## Calculated electronic permittivity and transverse speed of sound of crystals that contain tin

Using PBE as implemented in the unnamed code, we obtain the electronic permittivity and transverse speed of sound of 9 crystals that contain tin, shown in the table. These calculations do not establish that every crystal listed can be synthesised. Some are known only as theoretical structures.

```json
[
  {"crystal": "KTlSnF6", "structure": "P3m1", "electronic relative permittivity": 2.459, "transverse speed of sound (km/s)": 1.115},
  {"crystal": "Cs2SnCl6", "structure": "Fm-3m", "electronic relative permittivity": 2.696, "transverse speed of sound (km/s)": 1.152},
  {"crystal": "Ge3SnF8", "structure": "C2", "electronic relative permittivity": 2.890, "transverse speed of sound (km/s)": 1.251},
  {"crystal": "GeSnF4", "structure": "C222_1", "electronic relative permittivity": 3.009, "transverse speed of sound (km/s)": 1.255},
  {"crystal": "GeSn3F8", "structure": "C2", "electronic relative permittivity": 3.101, "transverse speed of sound (km/s)": 1.241},
  {"crystal": "SnO2", "structure": "P3_121", "electronic relative permittivity": 3.634, "transverse speed of sound (km/s)": 1.221},
  {"crystal": "Mg2SnO4", "structure": "spinel", "electronic relative permittivity": 3.914, "transverse speed of sound (km/s)": 3.769},
  {"crystal": "Mg2SiSnN4", "structure": "I-4", "electronic relative permittivity": 5.295, "transverse speed of sound (km/s)": 4.296},
  {"crystal": "SiGe3Sn2N8", "structure": "R-3m", "electronic relative permittivity": 7.510, "transverse speed of sound (km/s)": 4.426}
]
```

In most cases, the crystal with the higher electronic permittivity also has the higher transverse speed of sound. The tendency does not hold for SnO2 and Ge3SnF8. With an electronic permittivity of 3.634, SnO2 exceeds Ge3SnF8 (2.890) in this respect, but its transverse speed of sound of 1.221 km/s is lower than that of Ge3SnF8, which is 1.251 km/s.